We consider here 17 point defects in crystals that contain silicon, whose change in volume per atom and distance to the site's neighbours were computed with PBEsol in VASP 6.6.1 and are listed in the table that follows.

| crystal | crystal structure | defect | change in volume (%) | mean distance to neighbours (Å) |
|---|---|---|---|---|
| Si3Pb3N8 | C2 | 12.5% S | 10.540 | 2.255 |
| CoNiSi2 | Pmn2_1 | 25% Sb, −1.5% biaxial strain in the (100) plane | 9.044 | 2.569 |
| Si6SnC7 | R3m | 14.3% P | 7.781 | 2.211 |
| Zr3Si3N8 | R3 | 6.25% S | 4.001 | 2.462 |
| NiSi | P2_13 | 6.25% Au | 3.057 | 2.558 |
| CoNi3Si4 | R3 | Zn-doped, cell of 32 atoms | 2.560 | 2.516 |
| CoSi2 | R-3m | Al-doped, −2.25% biaxial strain in the (111) plane, cell of 24 atoms | 2.281 | 2.456 |
| SrAl2Si2 | P-3m1 | Pb-doped, cell of 30 atoms | 2.020 | 2.716 |
| Si4Ge | R-3m | 4.17% Mg | 1.903 | 2.552 |
| TiNiSi | Pnma | 25% Ga | 1.718 | 2.508 |
| Si3Ge2C | I-4m2 | B-doped, cell of 30 atoms | 1.096 | 2.127 |
| Si | R-3 | 3.12% As | 0.661 | 2.449 |
| W3Mo2Si10 | C2/m | 5% Al | 0.528 | 2.630 |
| TaSiAs | P4/nmm | Ga-doped, cell of 24 atoms | 0.481 | 2.577 |
| Si7Sn | P-43m | Ga-doped, cell of 32 atoms | 0.375 | 2.408 |
| Si7Ge | R-3m | As-doped, +0.8% biaxial strain in the (0001) plane, cell of 32 atoms | 0.159 | 2.572 |
| SiGe2C | P3m1 | Al-doped, cell of 36 atoms | −0.718 | 2.132 |

No evident connection between the change in volume per atom and the distance to the site's neighbours emerges from these values. For the other crystals the mean distance to the site's neighbours is 2.516 Å, while for the 3 that contain carbon it is 2.157 Å.